**Values of change in volume per atom and distance to the site's neighbours for point defects in crystals that contain magnesium**

Here we look at 9 point defects in crystals that contain magnesium. For each one the table gives change in volume per atom and distance to the site's neighbours, calculated with PBE+D3(BJ) using SIESTA 5.4.2.

| crystal | crystal structure | defect | change in volume (%) | mean distance to neighbours (Å) |
|---|---|---|---|---|
| MgSnN2 | P3m1 | 5.56% O | 0.984 | 2.212 |
| MgCl2 | CdI2 type | Na-doped, cell of 27 atoms | 0.487 | 2.684 |
| MgZn5O6 | P31m | F-doped, cell of 36 atoms | 1.835 | 2.189 |
| Mg3Zn5O8 | Imm2 | Bi-doped, cell of 32 atoms | 3.451 | 2.292 |
| MgHgTeSe | R3m | 25% In | 2.042 | 2.838 |
| MgHg4S5 | I-4m2 | 20% P | -0.895 | 2.536 |
| Mg3ZnO4 | Pm-3m | Li-doped, cell of 32 atoms | -1.107 | 2.148 |
| MgHg2Te2Se | P3m1 | 12.5% Ag | -1.377 | 2.698 |
| MgZn3Te4 | P-43m | 8.33% Ga | 1.409 | 2.799 |

The change in volume per atom and the distance to the site's neighbours show no clear relation in this table. Bi-doped Mg3Zn5O8 has the largest change in volume per atom in the table, 3.451 %. At the other end, MgHg2Te2Se with 12.5% Ag has the smallest change in volume per atom, -1.377 %.